# Results for crystals of three elements: minimum direct gap and mean nearest-neighbour distance

For 15 crystals of three elements, minimum direct gap and mean nearest-neighbour distance were calculated with PBEsol using Quantum ESPRESSO. The results are given below.

| crystal | minimum direct gap (eV) | mean nearest-neighbour distance (Å) |
|---|---|---|
| Hf2TiO6 (I4/mmm) | 1.5 | 2.138 |
| Ga4As3P (Pm) | 0.7 | 2.404 |
| ZrSnO4 (I4_1/amd) | 2.6 | 1.971 |
| Li4PCl (R-3m) | 0.7 | 2.433 |
| SrMg2Bi2 (P-3m1) | 0.5 | 3.028 |
| ScAgF4 (P4/mmm) | 2.4 | 2.157 |
| Al2BN3 (I-4m2) | 3.1 | 1.764 |
| Cd2PbS3 (I-4m2) | 1.2 | 2.584 |
| AgAsO2 (C2) | 2.5 | 1.904 |
| Pb2SeS (P4/nmm) | 0.2 | 2.952 |
| Sc2GaN3 (P-3m1) | 1.9 | 2.183 |
| CsZnP (P-6m2) | 0.9 | 2.794 |
| NaLiS2 (P3m1) | 1.1 | 2.436 |
| ZrAl2Ru (F-43m) | 0.3 | 2.730 |
| La2Si2O7 (P2_1/m) | 4.9 | 1.762 |

Where the minimum direct gap is larger, the mean nearest-neighbour distance is usually smaller. Compared with Ga4As3P, Cd2PbS3 has a larger minimum direct gap (1.2 eV against 0.7 eV) but a larger mean nearest-neighbour distance (2.584 Å against 2.404 Å), contrary to the tendency. The largest mean nearest-neighbour distance in the table belongs to SrMg2Bi2 (3.028 Å), the smallest to La2Si2O7 (1.762 Å).